## Crystals that contain tungsten and their c-axis Drude plasma energy and c-axis phonon-limited resistivity at 300 K

The c-axis Drude plasma energy and c-axis phonon-limited resistivity at 300 K shown here for 10 crystals that contain tungsten were obtained by calculation, with r2SCAN as the method and the unnamed code as the program. The column for mean atomic mass is determined by the formula alone, not by the calculations.

```
crystal	structure	c-axis Drude plasma energy (eV)	mean atomic mass (u)	c-axis phonon-limited resistivity at 300 K (μΩ cm)
TaW2	CdI2 type	7.171	182.88	4.4
Ta2WMo3	P4/mmm	6.781	138.93	4.9
WMoSi4	P4/mmm	2.756	65.36	10.7
WMoSiC	P3m1	4.824	79.97	15.0
Nb2W	I4/mmm	6.602	123.22	15.4
V2W	I4/mmm	6.150	95.24	20.0
TiCuW	P4/nmm	3.392	98.42	23.4
TiW2N3	P-6m2	3.146	76.26	60.8
WMoGe	R3m	3.371	117.47	86.8
W2P3	P-6m2	1.638	92.12	132.4
```

On the whole, crystals with a higher mean atomic mass also have a higher c-axis Drude plasma energy, though the pattern is not without exceptions. WMoGe does not fit this tendency: its mean atomic mass is higher than that of WMoSiC (117.47 u against 79.97 u), yet its c-axis Drude plasma energy is lower (3.371 eV against 4.824 eV). No crystal in the table exceeds TaW2 in c-axis Drude plasma energy, which reaches 7.171 eV there, and none falls below W2P3, at 1.638 eV.